Here we turn to 8 point defects in crystals that contain hydrogen. Their maximum atomic spin moment and distance to the site's neighbours, as calculated with PBE in the unnamed plane-wave code, are listed in the table that follows.

| crystal | crystal structure | defect | max. spin moment of an atom (μB) | mean distance to neighbours (Å) |
|---|---|---|---|---|
| Zr2VCoH6 | Amm2 | Hf-doped, cell of 30 atoms | 0.6 | 2.1641 |
| Fe2PbAs2H2O10 | C2/m | 16.7% Pt | 3.7 | 2.0341 |
| Ba2CoH6O6 | P2_1/c | Cr-doped, cell of 60 atoms | 3.0 | 2.0269 |
| CsPH2O4 | P2_1/m | Ge-doped, cell of 32 atoms | 0.2 | 1.7720 |
| Ba3SrH6Se12N2 | P-6 | P-doped, cell of 24 atoms | 0.1 | 1.6365 |
| NaHO | – | 25% P, sheet | 0.1 | 1.4246 |
| RbNaH2O2 | Pm | N-doped, +1% biaxial strain in the (001) plane, cell of 36 atoms | 0.2 | 1.0399 |
| AgHF2 | R-3m | O-doped, cell of 32 atoms | 0.2 | 1.0122 |

The distance to the site's neighbours is largest for Hf-doped Zr2VCoH6, where it reaches 2.1641 Å, and smallest for O-doped AgHF2, where it comes to 1.0122 Å. We can see a general tendency here: where the maximum atomic spin moment is larger, the distance to the site's neighbours is mostly larger as well. The tendency does not hold for O-doped AgHF2 and P-doped Ba3SrH6Se12N2. With a larger maximum atomic spin moment (0.2 μB against 0.1 μB), O-doped AgHF2 still has a smaller distance to the site's neighbours (1.0122 Å against 1.6365 Å).